Table of band gap on the k-point mesh and formation energy for crystals of space group R-3

The table lists the band gap on the k-point mesh and formation energy of 10 crystals of space group R-3, calculated with PBE+U in VASP. A gap below 0.1 eV counts as zero.

| crystal | gap on the k-point mesh (eV) | formation energy (eV/atom) |
|---|---|---|
| Gd4Ti3O12 | 2.8 | -3.713 |
| Gd6WO12 | 3.5 | -3.606 |
| CaLa2VO6 | 1.8 | -3.387 |
| Ca2NiB6O12 | 4.7 | -2.833 |
| CoGeB2O6 | 3.3 | -2.299 |
| V3CoO7 | 1.8 | -2.215 |
| CaV2Ni2O8 | 3.2 | -2.190 |
| BaMn4Ni3O12 | 0.0 | -1.705 |
| Ni7SnO12 | 0.3 | -1.052 |
| Ni6MoO12 | 0.0 | -1.042 |

As a rule, the formation energy is lower where the band gap on the k-point mesh is larger, with some exceptions. Ca2NiB6O12 has a larger band gap on the k-point mesh than Gd4Ti3O12 (4.7 eV against 2.8 eV). Its formation energy, at -2.833 eV/atom, is nevertheless higher than the -3.713 eV/atom of Gd4Ti3O12. A further exception: CaV2Ni2O8 has a larger band gap on the k-point mesh than CaLa2VO6 (3.2 eV against 1.8 eV), while the formation energy of CaV2Ni2O8 (-2.190 eV/atom) is higher than that of CaLa2VO6 (-3.387 eV/atom).